### Table of mean nearest-neighbour distance and density for crystals that contain titanium

For 18 crystals that contain titanium, the mean nearest-neighbour distance and density were calculated with PET-MAD-S 1.6, using UPET, and are listed below. Unlike the other columns, the mean atomic mass comes directly from the formula.

```
crystal     structure  mean nearest-neighbour distance (Å)  mean atomic mass (u)  density (g/cm³)
TiMo3            Immm                                 2.70                 83.93             8.80
HfTiV2Zn12     I4/mmm                                 2.68                 69.55             8.05
TiRe             Cmmm                                 2.65                117.04            12.78
TiAlAs           Fdd2                                 2.65                 49.92             5.23
ZrHfTi2Si4       Pmmm                                 2.64                 59.72             6.15
ZrTiVSi3         Amm2                                 2.62                 45.71             4.88
Ti2WMoSi4        Pmm2                                 2.60                 60.98             6.98
ZrHf2TiSi4         Pm                                 2.54                 76.05             7.60
TiSe2        P4_2/nmc                                 2.51                 68.60             5.19
Ti2Ta2NbC5        R3m                                 2.20                 61.06             9.40
TiTa4WC6         C2/m                                 2.20                 85.63            13.17
Ti2NbMoC4        P2/m                                 2.17                 41.58             6.59
Ti4Nb2C3N3         Pm                                 2.15                 37.94             6.12
ZrTi3N4        I4/mmm                                 2.15                 36.36             5.87
TiN         rock salt                                 2.12                 30.94             5.39
La2Ti2O7        Fd-3m                                 2.06                 44.14             5.70
TiC              P3m1                                 2.06                 29.94             4.39
Ba3TiMoO8         R3m                                 1.98                 52.60             5.18
```

In most cases, a higher mean atomic mass goes with a higher density. The tendency does not hold for TiSe2 compared with Ti2NbMoC4. Although the mean atomic mass of TiSe2 is higher, at 68.60 u against 41.58 u, its density of 5.19 g/cm³ is lower than the 6.59 g/cm³ of Ti2NbMoC4.

The comparison of TiSe2 and Ti2NbMoC4 is decided by volume per atom. The atoms of TiSe2 take up 21.94 Å³ each, those of Ti2NbMoC4 10.48 Å³. Dividing the mean atomic mass by these volumes gives TiSe2 the lower density, although its atoms are heavier. Of all entries, TiTa4WC6 has the highest density (13.17 g/cm³) and TiC the lowest density (4.39 g/cm³).